### Table of work function and surface energy for films with (010) faces that contain carbon

The following table gives calculated values of work function and surface energy for 13 films with (010) faces that contain carbon. All calculations used PBE and were run in VASP 6.6.1.

```
crystal,crystal structure,film,work function (eV),surface energy (J/m²)
V2C(010),Pbcn,8.6 Å,3.6,3.3
WMoC(010),P2_12_12,5.2 Å,3.8,3.2
Ta6CN5(010),Amm2,13.7 Å,4.6,3.2
ZrHf2MoC4(010),C2/m,4.9 Å,3.7,3.1
Ta2NbCN2(010),Amm2,9.2 Å,4.5,3.1
ZrTiW2C4(010),C2/m,6.2 Å,3.9,2.8
YCoC2(010),Amm2,4.5 Å,4.0,2.2
HfTiSiC(010),Pmc2_1,4.8 Å,4.2,1.9
ZrHf4C2N3(010),Imm2,4.6 Å,2.6,1.7
Hf2TiCN2(010),Imm2,4.5 Å,2.5,1.6
Ta2NbC3(010),Immm,9.0 Å,3.5,1.5
Ta2NbV2C5(010),Immm,6.6 Å,3.7,1.4
Si5SnC2(010),Cm,5.4 Å,4.9,1.2
```

The surface energy and the work function show no clear relation in this table.